Elastic constant C44, elastic constant C33, elastic constant C13 and Poisson's ratio of crystals that contain europium

The table lists elastic constant C44, elastic constant C33, elastic constant C13 and Poisson's ratio for 11 crystals that contain europium, calculated with SevenNet-l3i5 in SevenNet.

| crystal | structure | C44 (GPa) | C33 (GPa) | C13 (GPa) | Poisson's ratio |
|---|---|---|---|---|---|
| Eu3Te2S | P-3m1 | 28 | 50.48 | 20.03 | 0.22 |
| Eu2TeS | P4/mmm | 17 | 93.56 | 10.21 | 0.23 |
| NaEuCd2 | P4/mmm | 10 | 22.85 | 10.59 | 0.27 |
| NaEuZn2 | P4/mmm | 14 | 28.00 | 14.93 | 0.28 |
| NaEuTl2 | P4/mmm | 10 | 34.10 | 17.87 | 0.33 |
| Eu2Sc2As2C | P-6m2 | 28 | 136.02 | 42.61 | 0.36 |
| Eu3In2O5F2 | I4/mmm | 28 | 152.26 | 75.89 | 0.36 |
| EuAl9CoPd | P-6m2 | 29 | 101.64 | 62.11 | 0.37 |
| EuAl9NiPd | P-6m2 | 28 | 98.91 | 63.00 | 0.37 |
| EuAl9PdRh | P-6m2 | 29 | 73.64 | 66.78 | 0.38 |
| EuAgO2 | R-3m | 9 | 201.68 | 69.07 | 0.39 |

The highest Poisson's ratio belongs to EuAgO2, at 0.39, and the lowest Poisson's ratio to Eu3Te2S, at 0.22. On the whole, the Poisson's ratio is higher for crystals whose elastic constant C13 is higher. An exception: Eu3Te2S has a higher elastic constant C13 than NaEuCd2 (20.03 GPa against 10.59 GPa), yet its Poisson's ratio is lower (0.22 against 0.27). Whether each of these crystals can actually be made is not settled by such calculations, and some are purely hypothetical.